This table contains calculated maximum atomic spin moments for 9 crystals of space group C2/c. Method: r2SCAN. Program: VASP. The crystal structures were relaxed beforehand with PBE+U. Unlike the other quantities, the mean atomic mass requires no calculation beyond the formula.

```
crystal,mean atomic mass (u),max. spin moment of an atom (μB)
NiAg4O3,67,1.58
Ni2TeSe2O8,41,1.69
CdNi4O7,38,1.75
NiBiO2F2,56,1.87
NaCo2AgO3,42,2.50
Al2CdCo2O7,33,2.97
LiMnSi2O6,21,3.76
BaMn2F7,38,4.21
LiMn3F7,28,4.61
```

Where the mean atomic mass is higher, the maximum atomic spin moment is mostly smaller. Against the trend, NiBiO2F2, although its mean atomic mass (56 u) is higher than that of Ni2TeSe2O8 (41 u), has a maximum atomic spin moment of 1.87 μB, which is larger than the 1.69 μB of Ni2TeSe2O8. Splitting the table into the 3 crystals that contain manganese and the rest gives a mean maximum atomic spin moment of 4.19 μB for the first group and 2.06 μB for the second.